To get a feel for how such data can be read, we start from a table of 9 films with (100) faces. Their mean nearest-neighbour distance, surface energy and work function were calculated with r2SCAN in the unnamed code.

| crystal | crystal structure | film | mean nearest-neighbour distance (Å) | surface energy (J/m²) | work function (eV) |
|---|---|---|---|---|---|
| Ta6Nb(100) | C2/m | 15.4 Å | 2.7897 | 2.745 | 4.098 |
| Nb8Sn(100) | I4/mmm | 9.8 Å | 2.7345 | 2.623 | 3.818 |
| BaPtSi3(100) | I4mm | 8.8 Å | 2.6082 | 0.861 | 3.598 |
| ThAu2Si2(100) | I4/mmm | 6.5 Å | 2.5969 | 1.240 | 4.408 |
| ThOsSi3(100) | I4mm | 10.5 Å | 2.5006 | 1.595 | 4.130 |
| Al4CoNiRu2(100) | I4/mmm | 4.2 Å | 2.4436 | 2.391 | 4.816 |
| Ca2CuCl2O2(100) | I4/mmm | 7.6 Å | 2.2769 | 0.825 | 5.095 |
| RuB2(100) | Pmmn | 14.3 Å | 1.9058 | 2.697 | 5.024 |
| ThPt2B2C(100) | I4/mmm | 7.6 Å | 1.9042 | 2.159 | 4.412 |

Reading down the column, we find that the surface energy is highest for Ta6Nb(100), at 2.745 J/m², and lowest for Ca2CuCl2O2(100), at 0.825 J/m². If we compare the surface energy with the mean nearest-neighbour distance, no clear pattern appears in these data.